Results for crystals that contain nitrogen, density and effective electron mass

The table lists density and effective electron mass for 15 crystals that contain nitrogen, all calculated with rSCAN in VASP 6.6.1.

```json
[
  {"crystal": "Al3Ga3In2N8 (Pm)", "density (g/cm³)": 5.47, "electron mass (mₑ)": 0.2},
  {"crystal": "ScAlIn2N4 (Pm)", "density (g/cm³)": 5.36, "electron mass (mₑ)": 0.2},
  {"crystal": "ScGaIn2N4 (Pm)", "density (g/cm³)": 5.85, "electron mass (mₑ)": 0.2},
  {"crystal": "ZrSi3Ge2N8 (C2)", "density (g/cm³)": 4.67, "electron mass (mₑ)": 0.5},
  {"crystal": "BN (wurtzite)", "density (g/cm³)": 3.51, "electron mass (mₑ)": 0.4},
  {"crystal": "YIn2N3 (P-3m1)", "density (g/cm³)": 7.53, "electron mass (mₑ)": 0.2},
  {"crystal": "Ti2N2O (Cmc2_1)", "density (g/cm³)": 2.83, "electron mass (mₑ)": 0.9},
  {"crystal": "Y3Al2BN6 (P3m1)", "density (g/cm³)": 4.24, "electron mass (mₑ)": 0.3},
  {"crystal": "YGaIn2N4 (Pm)", "density (g/cm³)": 6.15, "electron mass (mₑ)": 0.1},
  {"crystal": "Ge3N4 (P6_3/m)", "density (g/cm³)": 5.28, "electron mass (mₑ)": 0.3},
  {"crystal": "Si3Ge2SnN8 (C2)", "density (g/cm³)": 4.96, "electron mass (mₑ)": 0.3},
  {"crystal": "YGa2N3 (P-3m1)", "density (g/cm³)": 6.75, "electron mass (mₑ)": 0.3},
  {"crystal": "InB3N4 (P-43m)", "density (g/cm³)": 5.25, "electron mass (mₑ)": 0.8},
  {"crystal": "AlGa2N3 (I-4m2)", "density (g/cm³)": 5.22, "electron mass (mₑ)": 0.2},
  {"crystal": "ScAlGa2N4 (Pm)", "density (g/cm³)": 4.68, "electron mass (mₑ)": 0.3}
]
```

Crystals with a larger effective electron mass tend to have a lower density, though not in every case. Compared with AlGa2N3, YGa2N3 has a larger effective electron mass, 0.3 mₑ against 0.2 mₑ, and nevertheless a higher density, 6.75 g/cm³ against 5.22 g/cm³. The highest density in the table belongs to YIn2N3 (7.53 g/cm³), the lowest density to Ti2N2O (2.83 g/cm³). Among the 4 crystals that contain yttrium, the mean density comes to 6.17 g/cm³, while the others have a mean of 4.83 g/cm³.